Data: surface energy, electron affinity and ionisation energy of films that contain strontium

The table lists surface energy, electron affinity and ionisation energy for 9 films that contain strontium, calculated with PBE in the unnamed plane-wave code.

```
crystal,crystal structure,film,surface energy (J/m²),electron affinity (eV),ionisation energy (eV)
SrMoO4(001),I4_1/a,6.1 Å,0.36,3.272,7.1
SrCaTi2O6(100),I-42m,10.9 Å,0.81,3.568,6.2
SrTiO3(100),I4/mcm,8.3 Å,0.93,3.655,6.1
Sr2ZrHfO6(100),I4/m,5.8 Å,0.95,1.692,5.2
SrZrTiPbO6(100),I-4,5.7 Å,0.65,1.717,5.0
SrCeO3(11-20),P3m1,7.7 Å,0.73,2.404,4.3
Sr2NiWO6(100),I4/m,5.6 Å,0.79,3.521,4.2
Sr2HfRuO6(100),I4/m,5.7 Å,1.08,3.852,4.0
Sr4As2O(100),I4/mmm,4.9 Å,0.53,2.008,2.7
```

For these crystals, ionisation energy and surface energy are not related in any evident way. Ionisation energy ranges from 2.7 eV for Sr4As2O(100) to 7.1 eV for SrMoO4(001).